For each of 9 films that contain tin, the work function and density of states near the Fermi level were calculated using vdW-DF-C09 as implemented in SIESTA 5.4.2, and the results are collected in the following table. Structural relaxation had been carried out with PBEsol before the present calculations.

\begin{tabular}{lrrrr}
\hline
crystal & crystal structure & film & work function (eV) & DOS within 0.2 eV of the Fermi level (states/eV per atom) \\
\hline
Pt4SiGe2Sn(001) & – & 11 Å, Sn at the surface & 4.3 & 0.25 \\
Ag3Sn(100) & Pmmn & 4.8 Å & 4.4 & 0.47 \\
CuAu5Sn6(10-10) & P-3m1 & 11.2 Å & 4.3 & 0.49 \\
In3Au2Sn(10-11) & R-3m & 4.0 Å & 4.1 & 0.59 \\
Hf5In4Sn6(0001) & – & 13 Å, In at the surface & 3.7 & 0.62 \\
Hf5Sn6Pb4(0001) & – & 13 Å, Pb at the surface & 3.9 & 0.67 \\
Hf5Sn6Sb4(0001) & – & 13 Å, Sb at the surface & 4.2 & 0.69 \\
CoSn2(101) & I4/mcm & 8.2 Å & 4.2 & 0.70 \\
Mn3Sn(0001) & P6\_3/mmc & 8.5 Å & 4.4 & 1.21 \\
\hline
\end{tabular}

Mn3Sn(0001) shows the highest density of states near the Fermi level of all entries, 1.21 states/eV per atom. At the other end of the range lies Pt4SiGe2Sn(001), with 0.25 states/eV per atom. The data do not reveal any clear connection between the density of states near the Fermi level and the work function.